### The elastic constant C11, shear modulus and density of crystals of space group R-3 that contain fluorine

For each of 14 crystals of space group R-3 that contain fluorine, the table gives the elastic constant C11, shear modulus and density, computed with PBEsol using the VASP code.

```
crystal	C11 (GPa)	shear modulus (GPa)	density (g/cm³)
CdPtF6	43.69	15	6.3
CsBrF6	21.51	6	3.8
MgPdF6	63.76	30	4.2
NaPF6	19.25	9	2.6
LiBrF6	6.31	4	2.8
ZnPdF6	64.45	27	4.9
LiBiF6	30.61	16	5.0
CdSnF6	29.41	15	4.7
CdPdF6	45.48	17	5.1
LiPF6	38.56	19	2.9
RbPF6	26.46	8	3.3
LiTaF6	20.20	8	4.3
CsNbF6	23.13	7	3.9
CsSbF6	24.33	7	4.2
```

A higher elastic constant C11 tends to go with a higher shear modulus in this table. The comparison of CsSbF6 with NaPF6 goes against the trend. With 24.33 GPa to 19.25 GPa, CsSbF6 has the higher elastic constant C11, but with 7 GPa to 9 GPa, its shear modulus is the lower of the two. For elastic constant C11, ZnPdF6 sits at the upper end of the table with 64.45 GPa and LiBrF6 at the lower end with 6.31 GPa. Averaged over the 3 crystals that contain palladium, the elastic constant C11 is 57.90 GPa. For the others, it is 25.77 GPa.